# Computed values: densities of states near the Fermi level of crystals of space group P6_3/mmc that contain antimony

In this example, VASP 6.6.1 and r2SCAN were used to calculate the densities of states near the Fermi level for 8 crystals of space group P6_3/mmc that contain antimony, and the results are collected in the table below. Before these calculations, the crystal structures had been relaxed with PBEsol. Only the mean atomic mass is not calculated here. It is simply derived from the formula of each crystal.

```
crystal	DOS within 0.2 eV of the Fermi level (states/eV per atom)	mean atomic mass (u)
EuPdSb	1.70	127
SbTe	0.66	125
MnSbO3	0.09	45
ZrNi2Sb	0.70	83
TiNi2Sb	0.68	72
HfNi2Sb	0.65	104
MnNi2Sb	0.38	74
EuCuSb	1.16	112
```

A quick scan shows that the density of states near the Fermi level ranges from 0.09 states/eV per atom for MnSbO3 up to 1.70 states/eV per atom for EuPdSb. One trend stands out: when the mean atomic mass is higher, the density of states near the Fermi level is in most cases higher too. Looking closely, SbTe and ZrNi2Sb do not fit the pattern. The mean atomic mass is 125 u for SbTe and 83 u for ZrNi2Sb, while the density of states near the Fermi level is 0.66 states/eV per atom for SbTe and 0.70 states/eV per atom for ZrNi2Sb, so the density of states near the Fermi level of SbTe is lower. Even with almost the same mean atomic mass, 127 u for EuPdSb and 125 u for SbTe, these two crystals differ clearly in density of states near the Fermi level, at 1.70 states/eV per atom and 0.66 states/eV per atom.